# Table of ionisation energy and minimum direct gap for films that contain phosphorus

This table holds calculated values of the ionisation energy and minimum direct gap for 8 films that contain phosphorus. All calculations used PBE and were run in CP2K. Before these calculations, the structures had been relaxed with PBEsol.

\begin{tabular}{lrrrr}
\hline
crystal & crystal structure & film & ionisation energy (eV) & minimum direct gap (eV) \\
\hline
Ga4SbAsP2(11-20) & R3m & 10.0 Å & 4.9 & 0.859 \\
In3SbP2(100) & I-4m2 & 4.3 Å & 4.8 & 1.072 \\
Al4InAs3P2(11-20) & R3m & 8.0 Å & 5.5 & 1.474 \\
AlGa3As2P2(010) & Cm & 7.9 Å & 5.3 & 1.569 \\
GaInP2(110) & I-42d & 8.0 Å & 5.4 & 1.613 \\
GaAlP2(11-20) & R3m & 7.7 Å & 5.6 & 1.701 \\
Ga5As3P2(11-20) & R3m & 3.9 Å & 5.2 & 1.914 \\
AlInP2(11-20) & R3m & 4.0 Å & 6.0 & 2.220 \\
\hline
\end{tabular}

AlInP2(11-20) has the largest minimum direct gap in the table, 2.220 eV, and Ga4SbAsP2(11-20) the smallest, 0.859 eV. The minimum direct gap and the ionisation energy broadly follow each other in this table: where one is larger, the other is mostly higher.

Against the tendency, the ionisation energy of Ga5As3P2(11-20) is lower than that of Al4InAs3P2(11-20) (5.2 eV against 5.5 eV), even though Ga5As3P2(11-20) has the larger minimum direct gap (1.914 eV against 1.474 eV). Averaged over the 4 crystals that contain aluminium, the minimum direct gap is 1.741 eV. For the rest it is 1.365 eV.